Listed below are 6 crystals of space group P3m1 that contain carbon together with their minimum direct gap and lattice parameter a, as calculated with LDA in VASP 6.6.1.

| crystal | minimum direct gap (eV) | a (Å) |
|---|---|---|
| Si5GeC6 | 3.059 | 3.089 |
| Si5SnC6 | 2.434 | 3.143 |
| TiGe3C4 | 1.433 | 3.232 |
| Ga2CS | 1.409 | 3.435 |
| HfSiC2 | 1.246 | 3.335 |
| HfC | 0.641 | 3.599 |

As a rule, crystals with a larger minimum direct gap tend to have a smaller lattice parameter a, though the tendency is not strict. The tendency breaks down for Ga2CS and HfSiC2: Ga2CS has the larger minimum direct gap of the two (1.409 eV against 1.246 eV), yet its lattice parameter a (3.435 Å) is larger than that of HfSiC2 (3.335 Å). For the 3 crystals that contain silicon, the lattice parameter a averages 3.189 Å. The other crystals in the table average 3.422 Å.